## Ionisation energy and minimum direct gap of films with (110) faces

Calculations with HSE06 in VASP gave the ionisation energy and minimum direct gap of the 9 films with (110) faces listed here. The geometries used here came from an earlier relaxation with r2SCAN.

```
crystal       crystal structure    film  ionisation energy (eV)  minimum direct gap (eV)
ScNiSb(110)        half-Heusler   8.5 Å                   3.940                     0.55
NbN(110)                 I4_1md   6.1 Å                   3.127                     0.69
AlSb(110)           zinc blende   6.5 Å                   5.364                     1.04
Ca2AuBi(110)            Heusler   5.3 Å                   3.344                     0.76
TiRhAs(110)        half-Heusler   6.2 Å                   4.144                     0.29
YN(110)               rock salt  10.3 Å                   3.432                     1.55
K2O(110)           antifluorite   9.0 Å                   3.178                     1.99
GaN(110)              rock salt  10.5 Å                   5.228                     0.85
ZnSnSb2(110)              I-42d   6.7 Å                   4.921                     0.75
```

Of the crystals listed, AlSb(110) had the highest ionisation energy, 5.364 eV, and NbN(110) had the lowest ionisation energy, 3.127 eV. The ionisation energy and the minimum direct gap showed no evident connection among these crystals. The ionisation energy was almost equal for NbN(110) (3.127 eV) and K2O(110) (3.178 eV), whereas the minimum direct gap was distinctly different (0.69 eV and 1.99 eV).